### Formation energy, net spin moment per atom and volume per atom of crystals that contain chromium, calculated values

The table lists the formation energy, net spin moment per atom and volume per atom of 12 crystals that contain chromium, calculated with PBE in VASP 6.6.1.

```
crystal             formation energy (eV/atom)  net moment per atom (μB)  volume per atom (Å³)
CaCr2Ge2 (Fddd)                         −0.056                     0.000                  19.8
TiCrCN (Pmmm)                           −0.731                     0.000                   9.4
ZrHf2CrC4 (C2/m)                        −0.599                     0.207                  11.8
Mn11Cr12B6 (Fm-3m)                      −0.178                     0.035                  10.3
V7Cr3Si6 (P-62m)                        −0.425                     0.054                  13.0
LuHfCr7 (R-3m)                           0.194                     0.000                  14.5
Cr2PI (Pmn2_1)                          −0.004                     0.003                  19.9
Zn9Cr3Tl (Fmm2)                          0.127                     0.190                  15.6
TaCrP2 (P3m1)                            0.026                     0.349                  18.0
V2Cr2W2Si5 (Ibam)                       −0.326                     0.149                  13.2
Cr4Ga7Co4 (I4/mmm)                      −0.026                     0.082                  14.0
Nb4CrCN4 (R3m)                          −0.819                     0.218                  10.5
```

The largest volume per atom in the set belongs to Cr2PI, at 19.9 Å³, while TiCrCN has the smallest volume per atom, at 9.4 Å³. The volume per atom mostly increases together with the formation energy. The trend does not hold for LuHfCr7 and CaCr2Ge2. Although the formation energy of LuHfCr7 is higher (0.194 eV/atom compared with −0.056 eV/atom), its volume per atom is smaller, at 14.5 Å³ against 19.8 Å³. The 3 crystals that contain carbon have a mean volume per atom of 10.6 Å³, compared with 15.4 Å³ for the others. Calculations of this kind do not show whether all of these crystals can be made, and some exist only on paper.